Using GPAW with HSE06@PBE, we computed the band gaps of 9 crystals of space group Cmm2 that contain sulfur. The table gives the values. We did not relax the structures again. They had been relaxed earlier with PBEsol. The mean atomic mass in the table was taken from the formula, not calculated.

| crystal | mean atomic mass (u) | band gap (eV) |
|---|---|---|
| Mg3CdSe2S2 | 50.9 | 3.1 |
| Li3NbTe2S2 | 54.1 | 2.7 |
| Mg3HgSe2S2 | 61.9 | 2.5 |
| Zn3CdSe2S2 | 66.3 | 2.3 |
| Na2Cd3Se2S2 | 67.3 | 1.9 |
| MgCd3Se2S2 | 72.9 | 2.1 |
| ZnCd3Se2S2 | 78.1 | 1.8 |
| ZnCd3Te2S2 | 90.2 | 1.3 |
| NbAg3Te2S2 | 92.0 | 2.0 |

Of the crystals in the table, Mg3CdSe2S2 had the largest band gap (3.1 eV) and ZnCd3Te2S2 the smallest band gap (1.3 eV). Crystals with a higher mean atomic mass mostly had a smaller band gap, though not in every case. Comparing NbAg3Te2S2 with ZnCd3Se2S2 gave an exception. NbAg3Te2S2 had a higher mean atomic mass, 92.0 u against 78.1 u, and still a band gap that was larger, 2.0 eV against 1.8 eV. For the 3 crystals that contain zinc, the mean band gap came to 1.8 eV, compared with 2.4 eV for the others.